For 11 films with (010) faces that contain arsenic, the table reports the surface energy and band gap, computed at the PBEsol level in VASP 6.6.1.

| crystal | crystal structure | film | surface energy (J/m²) | band gap (eV) |
|---|---|---|---|---|
| Al2In2AsN3(010) | Cm | 3.5 Å | 0.617 | 1.9 |
| AlGa2Sb2As(010) | Imm2 | 6.4 Å | 0.636 | 0.0 |
| AlIn4As2P3(010) | Cm | 8.3 Å | 0.664 | 1.2 |
| Al4AsP3(010) | Cm | 9.8 Å | 0.935 | 0.8 |
| Al2InAsP2(010) | Imm2 | 12.0 Å | 0.978 | 0.7 |
| CoAs2(010) | P2_1/c | 5.8 Å | 1.397 | 0.2 |
| Ru2AsP(010) | Pmn2_1 | 11.2 Å | 2.110 | 0.0 |
| Nb2AsP(010) | Pc | 9.6 Å | 2.180 | 0.0 |
| TaNbAs2(010) | Imm2 | 5.2 Å | 2.591 | 0.0 |
| TaNb3AsP3(010) | Cm | 6.7 Å | 2.797 | 0.0 |
| TaNbAsP(010) | Imm2 | 5.1 Å | 2.849 | 0.0 |

Of the crystals listed, TaNbAsP(010) has the highest surface energy (2.849 J/m²) and Al2In2AsN3(010) the lowest (0.617 J/m²). As a tendency, the band gap is smaller for crystals whose surface energy is higher. The tendency does not hold for CoAs2(010) and AlGa2Sb2As(010). Although the surface energy of CoAs2(010) is higher (1.397 J/m² compared with 0.636 J/m²), its band gap, 0.2 eV, is larger than that of AlGa2Sb2As(010), 0.0 eV.